### Minimum optical phonon frequency and density of states near the Fermi level of crystals that contain niobium

The table lists the minimum optical phonon frequency and density of states near the Fermi level of 7 crystals that contain niobium. All values were calculated with LDA in GPAW 26.7.0.

| crystal | structure | min. optical phonon at Γ (cm⁻¹) | DOS within 0.2 eV of the Fermi level (states/eV per atom) |
|---|---|---|---|
| NbS2 | CdI2 type | 235 | 0.5 |
| NbSe2 | CdI2 type | 154 | 0.5 |
| NbTe2 | CdI2 type | 114 | 0.6 |
| NbC | WC type | 515 | 0.8 |
| NbSiC2 | P6_3mc | 69 | 0.4 |
| NbSiC2 | P-4m2 | 194 | 0.6 |
| NbNiSi | half-Heusler | 266 | 0.9 |

Of all entries, the minimum optical phonon frequency of NbC is highest (515 cm⁻¹). That of NbSiC2 (P6_3mc) is lowest (69 cm⁻¹). Crystals with a higher minimum optical phonon frequency mostly have a higher density of states near the Fermi level as well. This is a tendency, not a strict rule. Against this tendency, the density of states near the Fermi level of NbS2 (0.5 states/eV per atom) is lower than that of NbTe2 (0.6 states/eV per atom), although NbS2 has a higher minimum optical phonon frequency (235 cm⁻¹ against 114 cm⁻¹). Down one group, with all else kept, the minimum optical phonon frequency falls step by step: NbS2 235 cm⁻¹, NbSe2 154 cm⁻¹, NbTe2 114 cm⁻¹.